This screening covered 8 crystals with the bcc structure. Their Poisson's ratio, volume per atom, Debye temperature and longitudinal speed of sound were computed with PET-MAD-S 1.6 in UPET 0.3.1 and are collected in the table.

| crystal | Poisson's ratio | volume per atom (Å³) | elastic Debye temperature (K) | longitudinal speed of sound (km/s) |
|---|---|---|---|---|
| Ba | 0.20 | 63.0 | 110.97 | 2.194 |
| Sb | 0.38 | 26.8 | 158.98 | 3.208 |
| Nb | 0.46 | 18.2 | 124.43 | 3.720 |
| Ta | 0.38 | 18.1 | 187.88 | 3.331 |
| W | 0.27 | 15.9 | 337.42 | 4.578 |
| Mo | 0.25 | 15.8 | 419.31 | 5.547 |
| V | 0.40 | 13.5 | 281.67 | 4.964 |
| Cr | 0.19 | 11.4 | 588.48 | 6.518 |

Cr and Ba mark the lower and upper limits of the volume per atom, with 11.4 Å³ and 63.0 Å³ respectively. There is a general trend for the volume per atom to fall as the longitudinal speed of sound rises, although it does not hold for every crystal. Nb goes against the trend when set beside Ta. Its longitudinal speed of sound is higher, 3.720 km/s against 3.331 km/s, while its volume per atom is larger, 18.2 Å³ against 18.1 Å³.